### Density and volume per atom for a set of crystals of three elements

Calculations with MACE-MPA-0 in MACE gave the density and volume per atom of 11 crystals of three elements, which are collected in this table. The mean atomic mass was obtained from the formula of each crystal, not from the calculations.

| crystal | structure | density (g/cm³) | volume per atom (Å³) | mean atomic mass (u) |
|---|---|---|---|---|
| Ga2SbAs | Pmm2 | 5.2 | 26.67 | 84.03 |
| V4GaS8 | F-43m | 3.8 | 17.67 | 40.77 |
| Ru4GeSn3 | R3 | 10.4 | 16.70 | 104.13 |
| NiReAs | half-Heusler | 11.7 | 15.15 | 106.61 |
| W2MoSi6 | C2/m | 8.6 | 13.53 | 70.24 |
| Sc6InN7 | R-3m | 4.9 | 11.73 | 34.47 |
| Hf4Ti3N7 | R-3m | 10.5 | 10.81 | 68.26 |
| Nb2MoN3 | P-6m2 | 8.4 | 10.65 | 53.96 |
| LiAlO2 | R3m | 2.6 | 10.45 | 16.48 |
| Al2SiO5 | C2/c | 3.9 | 8.70 | 20.26 |
| AlBO3 | R-3c | 3.5 | 8.25 | 17.16 |

The highest density in the table, 11.7 g/cm³, was found for NiReAs. The lowest, 2.6 g/cm³, was found for LiAlO2. The mean atomic mass tended to follow the density. Crystals whose density was higher generally showed a higher mean atomic mass. The tendency did not hold for Hf4Ti3N7 and Ga2SbAs. Hf4Ti3N7 had a density of 10.5 g/cm³ and a mean atomic mass of 68.26 u, while Ga2SbAs had 5.2 g/cm³ and 84.03 u, so the higher density came with the lower mean atomic mass. Ga2SbAs was less dense than Hf4Ti3N7 despite its heavier atoms. Its volume per atom of 26.67 Å³, against 10.81 Å³ for Hf4Ti3N7, accounted for this. Averaged over the 3 crystals that contain aluminium, the density was 3.3 g/cm³. For the rest it was 7.9 g/cm³.